The table lists 11 films that contain nitrogen with their ionisation energy, electron affinity and band gap. All values were calculated with optB88-vdW in CP2K. The geometries come from an earlier relaxation with PBE.

| crystal | crystal structure | film | ionisation energy (eV) | electron affinity (eV) | band gap (eV) |
|---|---|---|---|---|---|
| B2PN(11-20) | P3m1 | 5.8 Å | 5.490 | 4.52 | 1.0 |
| Ga2PN(11-20) | P3m1 | 3.6 Å | 5.657 | 3.40 | 2.3 |
| AlGaB2N4(11-20) | P3m1 | 4.3 Å | 5.265 | 3.76 | 1.5 |
| Sc3InN4(11-20) | R-3m | 8.1 Å | 4.055 | 3.51 | 0.5 |
| ScN(110) | rock salt | 9.6 Å | 3.740 | 3.20 | 0.5 |
| ZnGeN2(100) | Pna2_1 | 5.5 Å | 5.906 | 4.45 | 1.5 |
| Si3N4(0001) | P6_3/m | 7.3 Å | 6.010 | 4.14 | 1.9 |
| Sc4AlInN6(010) | Pmmn | 14.2 Å | 3.633 | 3.11 | 0.5 |
| Sc5InN6(010) | C2/m | 14.5 Å | 3.939 | 3.38 | 0.6 |
| AlGaIn2N4(11-20) | P3m1 | 8.4 Å | 5.593 | 4.86 | 0.7 |
| HfAlN2F(11-20) | P-6m2 | 11.6 Å | 4.274 | 3.75 | 0.5 |

Crystals with a larger band gap tend to have a higher ionisation energy as well. The rule is not strict. AlGaB2N4(11-20) and AlGaIn2N4(11-20) break the pattern. With 1.5 eV against 0.7 eV, AlGaB2N4(11-20) has the larger band gap. Its ionisation energy of 5.265 eV is lower than the 5.593 eV of AlGaIn2N4(11-20). 4 crystals in the table contain scandium. Their mean ionisation energy is 3.842 eV. The rest average 5.456 eV. Of all the crystals here, Si3N4(0001) has the highest ionisation energy: 6.010 eV. At the other end sits Sc4AlInN6(010), with 3.633 eV.